This table gives 8 films with (311) faces with their density of states near the Fermi level and work function, calculated in the unnamed code with r2SCAN.

```
crystal          crystal structure                     film  DOS within 0.2 eV of the Fermi level (states/eV per atom)  work function (eV)
Ag(311)                        fcc                    4.9 Å                                                      0.294                 4.2
Ni9Si16Sn2(311)                  –  15 Å, Sn at the surface                                                      0.179                 4.4
Ni9Si16Ge2(311)                  –  15 Å, Ge at the surface                                                      0.183                 4.8
Al2Ni9Si16(311)                  –  15 Å, Al at the surface                                                      0.299                 4.8
NiSi2(311)                fluorite                    4.9 Å                                                      0.403                 4.9
Pd(311)                        fcc                    8.2 Å                                                      1.980                 5.0
Ir(311)                        fcc                    6.9 Å                                                      1.213                 5.3
Pt(311)                        fcc                    7.1 Å                                                      1.536                 5.7
```

A larger work function generally goes with a higher density of states near the Fermi level here, though not in every case. Compare Ni9Si16Sn2(311) and Ag(311). Ni9Si16Sn2(311) has a larger work function (4.4 eV vs 4.2 eV), but its density of states near the Fermi level is lower: 0.179 states/eV per atom vs 0.294 states/eV per atom. The largest work function belongs to Pt(311) (5.7 eV), the smallest work function to Ag(311) (4.2 eV).